Results for films with (11-20) faces: surface energy and mean nearest-neighbour distance

Here you will find 11 films with (11-20) faces together with their surface energy and mean nearest-neighbour distance. Every value comes from an r2SCAN+D3(BJ) calculation run in the unnamed code.

```
crystal           crystal structure    film  surface energy (J/m²)  mean nearest-neighbour distance (Å)
TiV2C2(11-20)                  R-3m  10.3 Å                    4.0                                 1.98
GaInAsP(11-20)                  R3m  10.4 Å                    0.8                                 2.41
NaAuSe(11-20)              P6_3/mmc   4.4 Å                    0.5                                 2.54
ZnSiN2(11-20)                  P3m1  13.8 Å                    1.4                                 1.76
Y2ScAlO6(11-20)               P-6m2   5.3 Å                    1.5                                 1.96
ScAl2InN4(11-20)               P3m1   8.3 Å                    1.8                                 1.93
LiCuS(11-20)               P6_3/mmc   3.9 Å                    0.8                                 2.19
Al2InAsN2(11-20)               P3m1   8.7 Å                    0.7                                 2.00
MgZn2N2(11-20)                P-3m1   9.9 Å                    2.1                                 1.93
Al2SbP(11-20)                   R3m  14.4 Å                    0.8                                 2.42
GaInP2(11-20)                  P3m1   6.0 Å                    0.8                                 2.38
```

At the upper end of the surface energy range is TiV2C2(11-20), with 4.0 J/m². At the lower end is NaAuSe(11-20), with 0.5 J/m². The surface energy mostly runs against the mean nearest-neighbour distance: when the mean nearest-neighbour distance is larger, the surface energy is usually lower. One exception is TiV2C2(11-20). Its mean nearest-neighbour distance is larger than that of ZnSiN2(11-20) (1.98 Å against 1.76 Å), yet its surface energy is higher (4.0 J/m² against 1.4 J/m²).